The table contains 13 crystals that contain sodium. For each crystal it shows the density and band gap, calculated with LDA in CP2K 2026.2.

```
crystal              density (g/cm³)  band gap (eV)
NaCl (Cmcm)                     2.33            4.4
NaBF4 (Cmcm)                    2.77            8.1
KNa5Sb2 (P3m1)                  2.79            0.4
Na2SO4 (Fddd)                   2.83            5.1
Na3Sb (Pmm2)                    2.96            0.0
Na4GeO3 (Cc)                    3.08            1.9
Na2MgSe2 (Ibam)                 3.10            1.9
Na4CuO3 (Cc)                    3.14            0.4
NaGaSi (P4/nmm)                 3.35            0.0
NaGaTeSe (R3m)                  4.28            0.0
NaCrO2 (R-3m)                   4.59            1.1
NaGaTe2 (I4/mcm)                5.32            0.0
NaBi2 (cubic Laves)             7.40            0.0
```

As a rule of thumb for this table, the higher the density, the smaller the band gap. Not every pair of crystals follows it. The tendency does not hold for NaCrO2 and Na3Sb. For NaCrO2, the density is 4.59 g/cm³ and the band gap is 1.1 eV. For Na3Sb, they are 2.96 g/cm³ and 0.0 eV. So NaCrO2 has the higher density but the larger band gap. A further exception is Na4GeO3 compared with KNa5Sb2. The density of Na4GeO3 is higher (3.08 g/cm³ versus 2.79 g/cm³), while its band gap is larger (1.9 eV versus 0.4 eV). Compare KNa5Sb2 and Na2SO4. Their densities are close, 2.79 g/cm³ against 2.83 g/cm³. Their band gaps are not: 0.4 eV against 5.1 eV.